### The formation energy, volume per atom and density of crystals of space group Amm2, as calculated

Listed below are 10 crystals of space group Amm2 with their formation energy, volume per atom and density. All values were calculated with PBEsol in VASP 6.6.1.

```
crystal        formation energy (eV/atom)  volume per atom (Å³)  density (g/cm³)
Al5Ru                              -0.215                14.945             4.37
GaIn3P4                            -0.230                24.020             4.65
Ge3Sn3Te2Se3S                      -0.249                25.378             5.99
CoNiB2                             -0.376                 7.707             7.50
Zr4In2FeCo2Ni                      -0.392                16.509             8.32
HfV3Si8                            -0.430                13.540             5.68
SnH5CN2Cl3                         -0.599                15.736             2.38
Ta2WN3                             -1.008                10.455            15.56
Eu2Rh4Si3As                        -1.042                16.791             8.65
CsPbIBr2                           -1.318                43.632             4.77
```

The volume per atom is largest for CsPbIBr2 (43.632 Å³) and smallest for CoNiB2 (7.707 Å³). When the crystals are compared by density and by volume per atom, no clear connection between the two is found. The relation used is that density equals the mean atomic mass divided by the volume per atom. Masses in u and volumes in Å³ give g/cm³ after multiplication by 1.6605.